# Computed values of density of states near the Fermi level and work function for films with (11-20) faces

For 15 films with (11-20) faces, the density of states near the Fermi level and work function were computed at the PBE level with SIESTA 5.4.2. The results are collected in the table. Prior to these calculations, all structures were relaxed using PBEsol.

| crystal | crystal structure | film | DOS within 0.2 eV of the Fermi level (states/eV per atom) | work function (eV) |
|---|---|---|---|---|
| La2CCl(11-20) | R-3m | 7.6 Å | 0.710 | 1.444 |
| ZrWN2(11-20) | P-6m2 | 7.3 Å | 0.278 | 2.511 |
| HfTa(11-20) | R-3m | 6.1 Å | 1.205 | 2.875 |
| Ta2C(11-20) | R-3m | 7.7 Å | 0.821 | 3.420 |
| AlWN2(11-20) | P3m1 | 7.4 Å | 0.174 | 3.478 |
| NbN(11-20) | WC type | 8.8 Å | 0.553 | 3.638 |
| TaSiC2(11-20) | P6_3mc | 8.0 Å | 0.319 | 3.659 |
| VAl(11-20) | WC type | 8.2 Å | 1.159 | 3.673 |
| TaNbN2(11-20) | P-6m2 | 5.9 Å | 0.613 | 3.765 |
| CoPd(11-20) | R-3m | 9.2 Å | 1.230 | 4.158 |
| Ti2S2O(11-20) | P-6m2 | 8.4 Å | 0.346 | 4.228 |
| Al2NiCuPt(11-20) | P3m1 | 6.1 Å | 0.450 | 4.450 |
| Si3C(11-20) | P3m1 | 10.1 Å | 0.174 | 4.513 |
| NiSe(11-20) | R3m | 4.9 Å | 0.762 | 4.703 |
| Co2NiSi6(11-20) | P-3m1 | 7.5 Å | 0.526 | 4.843 |

For the 3 crystals that contain silicon, the density of states near the Fermi level averages 0.340 states/eV per atom, whereas the remaining crystals average 0.692 states/eV per atom. No clear relation between the density of states near the Fermi level and the work function is apparent in this table.